## Table of c-axis phonon-limited resistivity at 300 K, density of states near the Fermi level and density for crystals of two elements

The values in the table are computed ones: the c-axis phonon-limited resistivity at 300 K, density of states near the Fermi level and density of 7 crystals of two elements, from r2SCAN runs in the unnamed plane-wave code.

| crystal | structure | c-axis phonon-limited resistivity at 300 K (μΩ cm) | DOS within 0.2 eV of the Fermi level (states/eV per atom) | density (g/cm³) |
|---|---|---|---|---|
| RhRu | WC type | 11.3 | 1.07 | 12.453 |
| VNi3 | I4/mmm | 12.9 | 0.62 | 8.682 |
| Cu2Ge | P-62m | 15.6 | 0.29 | 8.414 |
| MgAg3 | P6_3/mmc | 2.9 | 0.25 | 8.267 |
| ZrCu | P4/nmm | 24.5 | 0.57 | 7.423 |
| Zr3C | R-3c | 86.0 | 0.82 | 6.220 |
| Zr2C | CdI2 type | 47.9 | 0.61 | 6.166 |

The c-axis phonon-limited resistivity at 300 K spans the range from 2.9 μΩ cm for MgAg3 to 86.0 μΩ cm for Zr3C. The density and the c-axis phonon-limited resistivity at 300 K broadly run against each other here. Where the density is higher, the c-axis phonon-limited resistivity at 300 K is mostly lower. The tendency does not hold for VNi3 and MgAg3. The density of VNi3 is higher, 8.682 g/cm³ compared with 8.267 g/cm³, but its c-axis phonon-limited resistivity at 300 K, 12.9 μΩ cm, is higher than that of MgAg3, 2.9 μΩ cm. The density of Zr3C (6.220 g/cm³) is very close to that of Zr2C (6.166 g/cm³), while the c-axis phonon-limited resistivity at 300 K is clearly different: 86.0 μΩ cm for Zr3C and 47.9 μΩ cm for Zr2C.